The table brings together 11 point defects in crystals that contain antimony and their distance to the site's neighbours and change in volume per atom, every figure the result of a calculation with r2SCAN, run in VASP 6.6.1.

| crystal | crystal structure | defect | mean distance to neighbours (Å) | change in volume (%) |
|---|---|---|---|---|
| B3Sb2As | P3m1 | 25% C | 2.04 | −9.921 |
| Al3InSbP3 | Pmm2 | Ge-doped, cell of 32 atoms | 2.42 | −1.128 |
| Ga6SbAs5 | P3m1 | Si-doped, cell of 36 atoms | 2.43 | 0.546 |
| In2SbAs | P-4m2 | 25% Zn | 2.55 | −6.333 |
| In3SbAsP | Pm | 16.7% Cd | 2.64 | −0.918 |
| Al2GaSb2As | Imm2 | Ge-doped, cell of 30 atoms | 2.65 | 0.936 |
| ZrCdSb2 | P3m1 | 25% Cu | 2.67 | −4.347 |
| Al7GaSb4As4 | Cm | 14.3% Cd | 2.72 | 1.675 |
| In6SbAs5 | Pm | Se-doped, cell of 24 atoms | 2.77 | 1.573 |
| PtSb2 | Pa-3 | 12.5% Pb | 2.81 | 1.713 |
| YSb | zinc blende | Ca-doped, cell of 32 atoms | 3.14 | 0.637 |

No crystal in the table has a distance to the site's neighbours above that of Ca-doped YSb, which comes to 3.14 Å, and none falls below that of B3Sb2As with 25% C, at 2.04 Å. A larger distance to the site's neighbours tends to go with a larger change in volume per atom in this table.

One pair that breaks the pattern is ZrCdSb2 with 25% Cu and Si-doped Ga6SbAs5. Although ZrCdSb2 with 25% Cu has a larger distance to the site's neighbours (2.67 Å, compared with 2.43 Å for Si-doped Ga6SbAs5), its change in volume per atom is smaller (−4.347 %, compared with 0.546 %). A further exception comes from Ca-doped YSb and Al7GaSb4As4 with 14.3% Cd. The distance to the site's neighbours of Ca-doped YSb is larger, 3.14 Å compared with 2.72 Å, but its change in volume per atom of 0.637 % is smaller than the 1.675 % found for Al7GaSb4As4 with 14.3% Cd. Ge-doped Al2GaSb2As and ZrCdSb2 with 25% Cu have almost the same distance to the site's neighbours, 2.65 Å and 2.67 Å, yet their change in volume per atom differs clearly: 0.936 % against −4.347 %.